### Computed lattice parameter c and lattice parameter b of selected crystals of space group Pmmm that contain oxygen

For 6 crystals of space group Pmmm that contain oxygen, the lattice parameter c and lattice parameter b were calculated with AM05, using SIESTA, and are summarised in the table.

```
crystal     c (Å)  b (Å)
TiGeO4       6.44   6.43
ZrSiGe2O8    6.45   6.44
SiGeSn2O8    6.59   6.46
ZrHfSiGeO8   6.63   6.51
Ti2GeSnO8    6.57   6.56
ZrHf2SiO8    6.72   6.60
```

The lattice parameter b and the lattice parameter c tend to rise together, with a larger lattice parameter b usually accompanied by a larger lattice parameter c. The tendency does not hold for Ti2GeSnO8 compared with SiGeSn2O8. With lattice parameter b values of 6.56 Å and 6.46 Å, their lattice parameters c are 6.57 Å and 6.59 Å, so the lattice parameter c of Ti2GeSnO8 is smaller. Of the crystals listed, ZrHf2SiO8 has the largest lattice parameter c, at 6.72 Å, and TiGeO4 the smallest, at 6.44 Å.